Ionisation energy, band gap and electron affinity of films that contain arsenic

Listed here are 11 films that contain arsenic with their ionisation energy, band gap and electron affinity, as calculated with SCAN in VASP 6.6.1. Before these calculations I relaxed the crystal structures with a different method, PBE.

```
crystal             crystal structure    film  ionisation energy (eV)  band gap (eV)  electron affinity (eV)
LiBeAs(100)                    P4/nmm  11.3 Å                   4.394           1.57                    2.82
AlGa2As2P(010)                   Imm2   4.0 Å                   5.527           2.00                    3.53
GaIn4As5(100)                    Imm2   4.3 Å                   5.320           1.68                    3.64
ZnAs(010)                        Pbca  11.0 Å                   4.942           0.98                    3.97
GaInAsP(11-20)                    R3m  10.3 Å                   5.230           1.16                    4.07
Al2Ga3As3P2(11-20)                R3m   8.0 Å                   5.463           1.38                    4.09
InAs(110)                 zinc blende   6.6 Å                   5.095           0.71                    4.38
Al2AsP(11-20)                     R3m   9.9 Å                   5.755           1.18                    4.58
Ga5Sb2As3(010)                     Cm   6.3 Å                   4.996           0.35                    4.64
Al2In3As4P(11-20)                 R3m   6.3 Å                   5.370           0.70                    4.67
Al3Sb2As(11-20)                  P3m1   6.4 Å                   5.263           0.28                    4.99
```

The band gap ranges from 0.28 eV for Al3Sb2As(11-20) to 2.00 eV for AlGa2As2P(010). On the whole, the electron affinity is smaller where the band gap is larger. Al2Ga3As3P2(11-20) has a larger band gap than ZnAs(010) (1.38 eV against 0.98 eV), yet its electron affinity is larger: 4.09 eV against 3.97 eV.